Calculations with PET-OMAD-S, carried out in UPET 0.3.1, provide the bulk modulus, maximum zone-centre phonon frequency without LO shift, elastic constant C11 and volume per atom of the 17 crystals that contain yttrium listed below.

| crystal | structure | bulk modulus (GPa) | max. phonon at Γ, no LO shift (cm⁻¹) | C11 (GPa) | volume per atom (Å³) |
|---|---|---|---|---|---|
| YSc2In2N5 | R3m | 178 | 616.7 | 340.5 | 12.319 |
| YPbPS | P4/mmm | 73 | 210.3 | 126.8 | 23.630 |
| YSc6N7 | R-3m | 195 | 650.0 | 402.8 | 11.577 |
| YH2Cl | P6/mmm | 61 | 1321.6 | 127.4 | 16.285 |
| YScN2 | R3m | 126 | 587.5 | 184.0 | 15.969 |
| YSc3As4 | R-3m | 83 | 278.4 | 147.4 | 20.789 |
| YTi2S4I | P4/mmm | 60 | 382.7 | 160.6 | 24.655 |
| Rb3Y2P3 | R-3m | 21 | 384.9 | 44.6 | 41.342 |
| LiYTe2 | R-3m | 30 | 227.6 | 66.8 | 27.512 |
| CaY2Se4 | spinel | 49 | 229.7 | 55.3 | 29.744 |
| Y3PbC | Pm-3m | 79 | 389.3 | 180.1 | 22.912 |
| YIn2N3 | P-3m1 | 161 | 553.7 | 303.7 | 13.122 |
| YSi2 | P6/mmm | 86 | 420.8 | 120.8 | 18.599 |
| YZnPb | half-Heusler | 55 | 172.5 | 81.6 | 24.613 |
| YGaSn | P-62m | 63 | 185.5 | 84.3 | 22.701 |
| YTaO4 | I4_1/amd | 134 | 914.7 | 243.1 | 14.445 |
| YCo2B2 | I4/mmm | 150 | 600.1 | 324.3 | 11.443 |

The bulk modulus ranges from 21 GPa for Rb3Y2P3 to 195 GPa for YSc6N7. A tendency is apparent: where the volume per atom is larger, the bulk modulus is usually lower. This does not hold for Y3PbC and YH2Cl. The volume per atom is 22.912 Å³ for Y3PbC and 16.285 Å³ for YH2Cl, whereas the bulk modulus is 79 GPa for Y3PbC and 61 GPa for YH2Cl, so that the bulk modulus of Y3PbC is higher.

Not every crystal considered here is necessarily one that can be made. Calculations of this kind do not decide that, and some of the crystals exist only on paper.